### Table of volume per atom, formation energy and density for crystals that contain titanium

Here you find calculated volume per atom, formation energy and density for 9 crystals that contain titanium. The method is PBEsol, and the program is VASP.

| crystal | structure | volume per atom (Å³) | formation energy (eV/atom) | density (g/cm³) |
|---|---|---|---|---|
| ZrTiSe3S | Amm2 | 23.02 | −1.14 | 4.906 |
| Ti7V | P-6m2 | 16.24 | 0.06 | 4.933 |
| Ti2Zn | I4/mmm | 15.53 | −0.16 | 5.742 |
| Ba2TiSnO6 | P4/mmm | 13.42 | −2.76 | 6.648 |
| TiNbPb2O6 | R3m | 12.64 | −2.27 | 8.554 |
| TiNi3 | P6_3/mmc | 11.24 | −0.51 | 8.270 |
| TiWO4 | I-4m2 | 10.84 | −2.49 | 7.550 |
| TiTa2Nb2N5 | C2/m | 10.29 | −1.33 | 10.742 |
| ZrTi2N3 | I4/mmm | 10.28 | −1.90 | 6.162 |

As a rule, a higher density comes with a smaller volume per atom. There may be exceptions. The trend is not strict. For TiNbPb2O6 the density is 8.554 g/cm³, for ZrTi2N3 it is 6.162 g/cm³. So TiNbPb2O6 has the higher density. But the volume per atom of TiNbPb2O6 (12.64 Å³) is larger than that of ZrTi2N3 (10.28 Å³). TiNbPb2O6 is denser than ZrTi2N3 because its atoms are heavier on average (65.1 u against 38.2 u). This outweighs its larger volume per atom. Density is mean atomic mass divided by volume per atom. Similar density does not mean similar volume per atom. ZrTiSe3S has 4.906 g/cm³ and Ti7V has 4.933 g/cm³. But the volume per atom is 23.02 Å³ for ZrTiSe3S and 16.24 Å³ for Ti7V.